Calculated values of change in volume per atom and distance to the site's neighbours are reported here for 9 point defects in crystals that contain lead. All calculations used PET-OMat-S as implemented in UPET.

| crystal | crystal structure | defect | change in volume (%) | mean distance to neighbours (Å) |
|---|---|---|---|---|
| Si4Ge5Pb | I-4m2 | C-doped, cell of 50 atoms | -2.8 | 2.006 |
| Pb6Te5Se | C2/m | P-doped, cell of 24 atoms | -2.8 | 2.994 |
| Ge8Pb3C | Pm | 12.5% P | -2.5 | 2.428 |
| MgPbTeSe | R3m | Ga-doped, cell of 28 atoms | -1.2 | 3.146 |
| Au4PbBi | I-4m2 | In-doped, −0.8% biaxial strain in the (001) plane, cell of 24 atoms | -0.9 | 3.369 |
| Pb2TeSe | P-1 | P-doped, cell of 32 atoms | -0.8 | 2.975 |
| Si2Ge3Pb | P3m1 | P-doped, +0.75% biaxial strain in the (0001) plane, cell of 24 atoms | -0.3 | 2.547 |
| SnPb4Te2S3 | Fmm2 | Sb-doped, cell of 30 atoms | 1.5 | 3.124 |
| Li4PbSe2I2 | P4/mmm | 12.5% Sb | 1.8 | 2.703 |

In this table, change in volume per atom and distance to the site's neighbours appear unrelated. Mean change in volume per atom: -1.9 % for the 3 crystals that contain germanium, -0.4 % for the remaining ones.